# Computed minimum optical phonon frequency, elastic constant C11 and bulk modulus of crystals of space group P-3m1

This table gives computed minimum optical phonon frequency, elastic constant C11 and bulk modulus for 15 crystals of space group P-3m1. The calculations used EAM as implemented in LAMMPS.

```json
[
  {"crystal": "Fe3Co2Pt", "min. optical phonon at Γ (cm⁻¹)": 120.82, "C11 (GPa)": 377, "bulk modulus (GPa)": 228.57},
  {"crystal": "Ti4W5", "min. optical phonon at Γ (cm⁻¹)": 102.39, "C11 (GPa)": 374, "bulk modulus (GPa)": 221.95},
  {"crystal": "Co3Pt2", "min. optical phonon at Γ (cm⁻¹)": 31.12, "C11 (GPa)": 299, "bulk modulus (GPa)": 217.48},
  {"crystal": "Fe3Co2Pd", "min. optical phonon at Γ (cm⁻¹)": 132.98, "C11 (GPa)": 305, "bulk modulus (GPa)": 184.68},
  {"crystal": "Co5Pd", "min. optical phonon at Γ (cm⁻¹)": 32.72, "C11 (GPa)": 257, "bulk modulus (GPa)": 183.38},
  {"crystal": "Fe3Co2Ni", "min. optical phonon at Γ (cm⁻¹)": 136.47, "C11 (GPa)": 294, "bulk modulus (GPa)": 167.54},
  {"crystal": "FeCoNi2", "min. optical phonon at Γ (cm⁻¹)": 91.41, "C11 (GPa)": 255, "bulk modulus (GPa)": 162.93},
  {"crystal": "FePd", "min. optical phonon at Γ (cm⁻¹)": 67.06, "C11 (GPa)": 237, "bulk modulus (GPa)": 147.97},
  {"crystal": "Co2NiCu3", "min. optical phonon at Γ (cm⁻¹)": 60.88, "C11 (GPa)": 258, "bulk modulus (GPa)": 145.77},
  {"crystal": "CoCu", "min. optical phonon at Γ (cm⁻¹)": 79.73, "C11 (GPa)": 233, "bulk modulus (GPa)": 143.82},
  {"crystal": "Co3Ni2Ag", "min. optical phonon at Γ (cm⁻¹)": 44.67, "C11 (GPa)": 223, "bulk modulus (GPa)": 141.41},
  {"crystal": "Ni3Pd", "min. optical phonon at Γ (cm⁻¹)": 20.40, "C11 (GPa)": 242, "bulk modulus (GPa)": 139.76},
  {"crystal": "Cu5Pt", "min. optical phonon at Γ (cm⁻¹)": 41.32, "C11 (GPa)": 210, "bulk modulus (GPa)": 137.80},
  {"crystal": "Fe3Pd", "min. optical phonon at Γ (cm⁻¹)": 19.40, "C11 (GPa)": 192, "bulk modulus (GPa)": 125.26},
  {"crystal": "NiCu2Ag", "min. optical phonon at Γ (cm⁻¹)": 51.91, "C11 (GPa)": 148, "bulk modulus (GPa)": 115.86}
]
```

We observe a positive trend between the elastic constant C11 and the bulk modulus. Exceptions may occur. Co2NiCu3 and FeCoNi2 form an exception. Co2NiCu3 leads in elastic constant C11, with 258 GPa against 255 GPa. Its bulk modulus is lower nonetheless, with 145.77 GPa against 162.93 GPa. The elastic constant C11 increases monotonically in Fe3Co2Ni 294 GPa, Fe3Co2Pd 305 GPa, Fe3Co2Pt 377 GPa, where one element goes down its group. The elastic constant C11 reaches its maximum of 377 GPa for Fe3Co2Pt. Its minimum, 148 GPa, belongs to NiCu2Ag.